Each of the 11 arsenic-doped crystals in this table comes with its change in volume per atom, distance to the site's neighbours and substitution energy, as calculated with MACE-MPA-0 in MACE 0.3.16.

| crystal | crystal structure | defect | change in volume (%) | mean distance to neighbours (Å) | substitution energy (eV) |
|---|---|---|---|---|---|
| Pb4SeS3 | R-3m | As-doped, cell of 32 atoms | 0.25 | 2.9962 | 1.308 |
| Li3SbTe4 | P-43m | As-doped, cell of 32 atoms | -3.56 | 2.6879 | 1.271 |
| ZnHg2Te3 | Cm | As-doped, cell of 24 atoms | -2.14 | 2.5960 | 0.710 |
| Ba5Si3 | P4/ncc | As-doped, cell of 32 atoms | -0.37 | 2.5474 | -1.323 |
| Zn3Cd8HgSe10S2 | P1 | As-doped, cell of 24 atoms | 0.14 | 2.5236 | 1.266 |
| BaSrTi2O6 | Pmm2 | As-doped, cell of 30 atoms | 9.44 | 2.4889 | 7.655 |
| ZnSnP2 | I-42d | As-doped, cell of 32 atoms | 0.44 | 2.4634 | 1.762 |
| CdCu2GeS4 | Pmn2_1 | As-doped, cell of 32 atoms | 0.95 | 2.4332 | 1.105 |
| VTl3Se4 | I-43m | As-doped, cell of 32 atoms | -0.48 | 2.3483 | 1.578 |
| Si3C | Pm | As-doped, cell of 24 atoms | 2.36 | 2.1705 | 1.105 |
| Si5C | P2/m | As-doped, cell of 24 atoms | 6.08 | 2.0476 | -1.069 |

In this set, the change in volume per atom does not follow the substitution energy in any obvious way.